# Calculated band gap, ionisation energy and electron affinity of films with (11-20) faces

The following table brings together 9 films with (11-20) faces, with band gap, ionisation energy and electron affinity for each, as calculated with optB88-vdW in the program SIESTA. The crystal structures used here had previously been brought to equilibrium with PBE.

```
crystal            crystal structure   film  band gap (eV)  ionisation energy (eV)  electron affinity (eV)
LiGaSe2(11-20)                   R3m  8.1 Å            1.3                   5.806                    4.46
ZnSiN2(11-20)                    R3m  4.6 Å            1.0                   5.711                    4.70
LiScS2(11-20)                   R-3m  7.4 Å            2.0                   5.551                    3.58
Al2Ga3P5(11-20)                  R3m  3.9 Å            2.1                   5.822                    3.74
GaInAs2(11-20)                  P3m1  6.3 Å            0.9                   5.286                    4.39
AlGa2SbAs2(11-20)               P3m1  4.2 Å            1.6                   5.215                    3.66
Bi(11-20)                       R-3m  6.9 Å            0.2                   4.488                    4.26
ZrSiC2(11-20)                 P6_3mc  8.3 Å            1.0                   3.648                    2.67
SrZn2As2(11-20)                P-3m1  8.5 Å            0.9                   3.956                    3.04
```

ZrSiC2(11-20) has the lowest ionisation energy in the table (3.648 eV), and Al2Ga3P5(11-20) the highest (5.822 eV). Broadly speaking, a higher ionisation energy goes hand in hand with a larger electron affinity in this table. The comparison between LiScS2(11-20) and Bi(11-20) breaks the pattern. The ionisation energy is 5.551 eV for LiScS2(11-20) and 4.488 eV for Bi(11-20), but the electron affinity of LiScS2(11-20), 3.58 eV, is smaller than the 4.26 eV found for Bi(11-20). Another counterexample comes from Al2Ga3P5(11-20) and ZnSiN2(11-20). Although Al2Ga3P5(11-20) has a higher ionisation energy (5.822 eV versus 5.711 eV), its electron affinity is smaller than that of ZnSiN2(11-20), at 3.74 eV against 4.70 eV. Averaged over the 4 crystals that contain gallium, the ionisation energy comes to 5.532 eV. The remaining crystals average 4.671 eV.